# Sheets that contain sulfur: band gap, interlayer binding energy and layer spacing

Calculations with PBE+D3(BJ) in GPAW supplied the band gap, interlayer binding energy and layer spacing shown for the 12 sheets that contain sulfur in this table.

| crystal | form | band gap (eV) | binding energy of the two layers (J/m²) | layer spacing (Å) |
|---|---|---|---|---|
| ZrS2 | parallel, S over Zr | 0.92 | 0.3425 | 5.892 |
| HfS2 | turned 180°, S over S | 1.07 | 0.2595 | 6.330 |
| TaS2 | turned 180°, S over Ta | 0.00 | 0.5050 | 6.035 |
| PtSeS | turned 180°, Se over S | 0.88 | 0.2748 | 6.123 |
| NbSeS | parallel, Se over Nb | 0.00 | 0.5420 | 6.116 |
| Ga2SeS | parallel, Se over S | 1.80 | 0.1915 | 8.486 |
| In2SeS | turned 180°, Se over In | 1.24 | 0.2888 | 8.266 |
| Bi2Se2S | parallel, Se over S | 0.52 | 0.3853 | 9.412 |
| HfTeS | turned 180°, Te over Hf | 0.00 | 0.3781 | 6.350 |
| SnS2 | turned 180°, S over a deeper S | 1.46 | 0.3008 | 5.856 |
| ZnAl2S4 | parallel, S over Al | 0.00 | 0.7472 | 11.686 |
| VS2 | parallel, S over S | 0.00 | 0.3917 | 6.218 |

Sorting the table by interlayer binding energy shows the band gap changing in the opposite direction in most cases, if not in all. Compare SnS2 with HfS2. The former has the higher interlayer binding energy, 0.3008 J/m² against 0.2595 J/m², but its band gap is larger, 1.46 eV against 1.07 eV.